Calculations with CP2K at the LDA level supply the ionisation energy and band gap of the 9 films with (100) faces assembled in the table. The crystal structures used here had previously been relaxed with r2SCAN.

```
crystal,crystal structure,film,ionisation energy (eV),band gap (eV)
In5Sb2As3(100),I-4m2,6.7 Å,4.7,0.2
AlInP2(100),P-4m2,14.0 Å,5.4,0.9
MnSeO3(100),Pnma,12.0 Å,5.5,0.9
ZnCdHgTe3(100),Imm2,9.0 Å,5.2,1.1
ZnCd2Se2S(100),I-4m2,8.4 Å,5.8,1.4
Zn2CdSeS2(100),I-4m2,7.9 Å,5.9,1.7
SiSn(100),Imm2,"4.2 Å, H-capped",5.0,1.8
TiGeO4(100),P-42_1m,4.6 Å,8.4,2.9
KHF2(100),I4/mcm,14.0 Å,8.5,6.8
```

In most of these crystals a larger band gap is matched by a higher ionisation energy, although this holds as a tendency rather than a rule. One departure from the trend concerns SiSn(100) and MnSeO3(100). Although the band gap of SiSn(100) is larger, at 1.8 eV compared with 0.9 eV, its ionisation energy is lower, 5.0 eV against 5.5 eV. Of the crystals in the table, KHF2(100) has the highest ionisation energy, at 8.5 eV, while In5Sb2As3(100) has the lowest, at 4.7 eV.